**Maximum zone-centre phonon frequency without LO shift, minimum optical phonon frequency and volume per atom for a set of crystals that contain molybdenum**

The following table gathers calculated maximum zone-centre phonon frequency without LO shift, minimum optical phonon frequency and volume per atom for 16 crystals that contain molybdenum. The calculations were performed in UPET 0.3.1 at the PET-OMAD-S level. The mean atomic mass requires no calculation, being determined by the composition.

```
crystal,structure,"max. phonon at Γ, no LO shift (cm⁻¹)",min. optical phonon at Γ (cm⁻¹),volume per atom (Å³),mean atomic mass (u)
MoP,Pnma,418.4,175.75,14.17,63.46
NbMo2,Fmmm,227.1,141.94,15.98,94.94
Nb2MoO8,Cmm2,920.4,-272.34,13.96,37.25
TaW2Mo,F-43m,222.3,165.02,15.99,161.15
MoTe3O12,R-3,884.8,92.42,12.79,41.92
Nb7MoN8,Pmmm,610.1,-314.60,10.43,53.65
Mo2SiC,P-6m2,636.2,198.15,12.22,58.00
NbMo3,Cmmm,251.5,107.64,15.81,95.19
ZrHf2MoSi4,Pmmm,378.6,-132.03,16.45,82.06
ZrMoTe8,P422,217.1,62.14,28.97,120.80
NbMo4,R-3m,228.4,64.24,16.19,95.34
WMoN2,Pnnm,634.6,-150.89,9.87,76.95
HfMoAsC,P3m1,592.8,115.51,14.08,90.34
PtMoSi,I4mm,327.0,104.44,14.10,106.37
TiAl4Mo,C2/m,418.7,134.39,15.11,41.96
MoP2,C2/m,454.4,178.44,14.32,52.63
```

The maximum zone-centre phonon frequency without LO shift and the volume per atom broadly move in opposite directions: where the one is higher, the other is usually smaller. Compare Nb2MoO8 with Nb7MoN8: the maximum zone-centre phonon frequency without LO shift is higher for Nb2MoO8 (920.4 cm⁻¹, against 610.1 cm⁻¹), whereas the volume per atom is larger (13.96 Å³, against 10.43 Å³).

The tendency is also broken by ZrHf2MoSi4 and NbMo2. Of the two, ZrHf2MoSi4 has the higher maximum zone-centre phonon frequency without LO shift, 378.6 cm⁻¹ as against 227.1 cm⁻¹, while its volume per atom (16.45 Å³) is nonetheless larger than that of NbMo2 (15.98 Å³). The volume per atom is largest for ZrMoTe8, with 28.97 Å³, and smallest for WMoN2, with 9.87 Å³. A negative figure among the phonon frequencies tabulated here should be understood as an imaginary frequency, from which it follows that the structure is not stable in this form.